On the band gaps of crystals of space group C2/m

The following table contains the band gaps of 6 crystals of space group C2/m. These values were obtained by calculation with PBEsol+D3(BJ), run in GPAW. Relaxation of the crystal structures had been carried out beforehand with r2SCAN+D3(BJ). The mean atomic mass did not come from the calculations. It was obtained directly from the formula of each crystal.

| crystal | mean atomic mass (u) | band gap (eV) |
|---|---|---|
| SiCl3 | 34 | 4.8 |
| AlSe | 53 | 1.1 |
| Zn3Bi2S2Cl8 | 64 | 2.5 |
| BiCl | 122 | 0.4 |
| BiBr | 144 | 0.5 |
| BiI | 168 | 0.6 |

- A lower mean atomic mass was usually found in the crystals whose band gap was larger.
- This tendency did not hold for BiI and BiCl. Although BiI had the larger band gap (0.6 eV against 0.4 eV), its mean atomic mass of 168 u was higher than the 122 u of BiCl.
- Averaged over the 3 crystals that contain chlorine, the band gap was 2.6 eV, and over the remaining ones 0.7 eV.
- The band gap ranged from 0.4 eV for BiCl to 4.8 eV for SiCl3.
- The series BiCl 0.4 eV, BiBr 0.5 eV, BiI 0.6 eV differed only in one element, taken from successive rows of the same group, and showed a rise in band gap at each step.